Calculated band gaps for a set of crystals that contain phosphorus

Using SCAN within GPAW 26.7.0, we calculated the band gaps of 8 crystals that contain phosphorus. The results are collected in the table. The crystal structures entering these calculations had been optimized with PBE. The mean atomic mass is not a computed quantity but follows directly from the chemical formula. It should be borne in mind that such calculations do not indicate whether every crystal listed can be made. Some are known only on paper.

| crystal | structure | mean atomic mass (u) | band gap (eV) |
|---|---|---|---|
| MgCuPBr | P4/mmm | 49.68 | 0.0 |
| AlP | rock salt | 28.98 | 0.0 |
| In8SbP7 | Cm | 78.57 | 0.0 |
| AuSn2PO6 | Pmm2 | 56.14 | 0.6 |
| Ga8SbP7 | Cm | 56.02 | 0.7 |
| Al8SbP7 | Cm | 34.65 | 0.8 |
| Al4Sb2AsP | P-42m | 57.17 | 0.9 |
| Al4As3P | Cm | 45.46 | 1.8 |

Within this table, no clear relation between the mean atomic mass and the band gap is apparent. Crystals that contain aluminium, 4 in number, show a mean band gap of 0.9 eV, whereas the others show a mean of 0.3 eV.